Calculated elastic constant C11, mean nearest-neighbour distance and elastic constant C33 of crystals of space group R-3m

For 12 crystals of space group R-3m, the elastic constant C11, mean nearest-neighbour distance and elastic constant C33 were calculated with UPET at the PET-OMat-S level. The results are given in the table. The mean atomic mass was determined from the formula of each crystal, not from the calculations.

```
crystal     C11 (GPa)  mean atomic mass (u)  mean nearest-neighbour distance (Å)  C33 (GPa)
AlNi           194.79                 42.84                               2.5038      314.6
AuSbS2          87.33                 95.71                               2.7494       76.8
Li2Zn4NiPt     166.56                 66.15                               2.5443      191.6
LiAl2AuPd4     187.81                 85.44                               2.5862      159.0
Pb8Te4SeS3      68.06                146.45                               3.1076       56.8
TiW4           366.98                156.65                               2.7341      362.7
TiAl2Co        188.12                 40.19                               2.5699      238.7
NbMo           259.46                 94.43                               2.7462      334.2
CoCu           305.19                 61.24                               2.4919      292.2
Fe2Co4AgSi     319.41                 60.42                               2.3925      320.9
Hf2W2C3        402.95                108.67                               2.2036      381.9
CrW4           443.39                157.47                               2.6970      442.6
```

Crystals with a higher elastic constant C33 tend to have a higher elastic constant C11 as well. Not every pair fits. For AlNi the elastic constant C33 is 314.6 GPa and the elastic constant C11 is 194.79 GPa. For CoCu they are 292.2 GPa and 305.19 GPa. The elastic constant C11 of AlNi is lower, although its elastic constant C33 is higher.